A survey of basal-plane phonon-limited resistivity at 300 K and bulk modulus in crystals that contain rhodium

The table below lists the calculated basal-plane phonon-limited resistivity at 300 K and bulk modulus of 16 crystals that contain rhodium, obtained with PBEsol in the unnamed plane-wave code.

```json
[
  {"crystal": "Ti2Al2Cu2PtRh", "structure": "P-4m2", "basal-plane phonon-limited resistivity at 300 K (μΩ cm)": 76, "bulk modulus (GPa)": 179},
  {"crystal": "Hf2Al3Rh", "structure": "R-3m", "basal-plane phonon-limited resistivity at 300 K (μΩ cm)": 48, "bulk modulus (GPa)": 150},
  {"crystal": "RhTe", "structure": "NiAs type", "basal-plane phonon-limited resistivity at 300 K (μΩ cm)": 23, "bulk modulus (GPa)": 145},
  {"crystal": "CoCuRhMo", "structure": "I-4m2", "basal-plane phonon-limited resistivity at 300 K (μΩ cm)": 21, "bulk modulus (GPa)": 260},
  {"crystal": "Cu6RhIr", "structure": "P-6m2", "basal-plane phonon-limited resistivity at 300 K (μΩ cm)": 18, "bulk modulus (GPa)": 203},
  {"crystal": "AlCuRh2", "structure": "P4/mmm", "basal-plane phonon-limited resistivity at 300 K (μΩ cm)": 15, "bulk modulus (GPa)": 218},
  {"crystal": "AlCu6Rh", "structure": "P-6m2", "basal-plane phonon-limited resistivity at 300 K (μΩ cm)": 14, "bulk modulus (GPa)": 175},
  {"crystal": "Cu2PtRh", "structure": "P4mm", "basal-plane phonon-limited resistivity at 300 K (μΩ cm)": 13, "bulk modulus (GPa)": 221},
  {"crystal": "NbCo2Rh", "structure": "P4/mmm", "basal-plane phonon-limited resistivity at 300 K (μΩ cm)": 11, "bulk modulus (GPa)": 268},
  {"crystal": "NbNi2Rh", "structure": "P4/mmm", "basal-plane phonon-limited resistivity at 300 K (μΩ cm)": 10, "bulk modulus (GPa)": 248},
  {"crystal": "AlRh2W", "structure": "P4/mmm", "basal-plane phonon-limited resistivity at 300 K (μΩ cm)": 9, "bulk modulus (GPa)": 262},
  {"crystal": "PtRhRu2", "structure": "P4mm", "basal-plane phonon-limited resistivity at 300 K (μΩ cm)": 9, "bulk modulus (GPa)": 316},
  {"crystal": "NbRhIr2", "structure": "P4/mmm", "basal-plane phonon-limited resistivity at 300 K (μΩ cm)": 8, "bulk modulus (GPa)": 325},
  {"crystal": "AgRhIr2", "structure": "P3m1", "basal-plane phonon-limited resistivity at 300 K (μΩ cm)": 8, "bulk modulus (GPa)": 264},
  {"crystal": "RhW", "structure": "P4/mmm", "basal-plane phonon-limited resistivity at 300 K (μΩ cm)": 7, "bulk modulus (GPa)": 322},
  {"crystal": "AgRh3", "structure": "P4/mmm", "basal-plane phonon-limited resistivity at 300 K (μΩ cm)": 7, "bulk modulus (GPa)": 225}
]
```

The basal-plane phonon-limited resistivity at 300 K and the bulk modulus tend to run counter to each other, with a higher basal-plane phonon-limited resistivity at 300 K generally accompanied by a lower bulk modulus. Still, there are departures from the trend, such as NbCo2Rh and AgRh3. Here NbCo2Rh has the higher basal-plane phonon-limited resistivity at 300 K, at 11 μΩ cm against 7 μΩ cm, while its bulk modulus is higher, at 268 GPa against 225 GPa. The mean bulk modulus is 197 GPa among the 5 crystals that contain aluminium and 254 GPa among the rest. At one end of the range sits NbRhIr2, with a bulk modulus of 325 GPa. At the other end is RhTe, with 145 GPa.